Below, the table shows the distance to the site's neighbours, substitution energy and change in volume per atom of 9 point defects in crystals that contain copper, as we calculate them with SG4 in VASP 6.6.1.

| crystal | crystal structure | defect | mean distance to neighbours (Å) | substitution energy (eV) | change in volume (%) |
|---|---|---|---|---|---|
| GaInCuAgSe4 | I-4 | Pb-doped, cell of 32 atoms | 2.8890 | 1.165 | 4.93 |
| ZnCuAgSiTe4 | I-4 | Ge-doped, cell of 32 atoms | 2.6325 | 0.014 | 0.63 |
| Cu3Pt | Cu3Au type | Ag-doped, cell of 32 atoms | 2.6124 | 0.610 | 0.37 |
| Cu2ZnSnSe4 | I-42m | Hf-doped, cell of 40 atoms | 2.5294 | -1.548 | -0.28 |
| MgCu2SiSe4 | Pmn2_1 | S-doped, cell of 32 atoms | 2.2840 | -0.363 | -1.13 |
| Cu3Pd | Cu3Au type | Au-doped, cell of 32 atoms | 2.6106 | 0.044 | 0.59 |
| Cu2HgSnS4 | I-42m | Al-doped, cell of 32 atoms | 2.2717 | -1.324 | -1.87 |
| CuSn | NiAs type | Sb-doped, cell of 32 atoms | 2.6726 | 0.176 | 0.22 |
| CuPt | R-3m | Ag-doped, cell of 32 atoms | 2.6846 | 0.718 | 0.33 |

Most crystals follow one pattern here: the larger the distance to the site's neighbours, the higher the substitution energy. Ge-doped ZnCuAgSiTe4 does not follow this trend. Its distance to the site's neighbours is larger than that of Ag-doped Cu3Pt (2.6325 Å against 2.6124 Å), but its substitution energy is lower (0.014 eV against 0.610 eV).

The mean substitution energy is -0.899 eV for the 3 crystals that contain tin, compared with 0.365 eV for the rest of the table. The highest substitution energy we find is that of Pb-doped GaInCuAgSe4, 1.165 eV, and the lowest substitution energy is that of Hf-doped Cu2ZnSnSe4, -1.548 eV. These energies describe neutral defects, with atoms exchanged with the pure elements.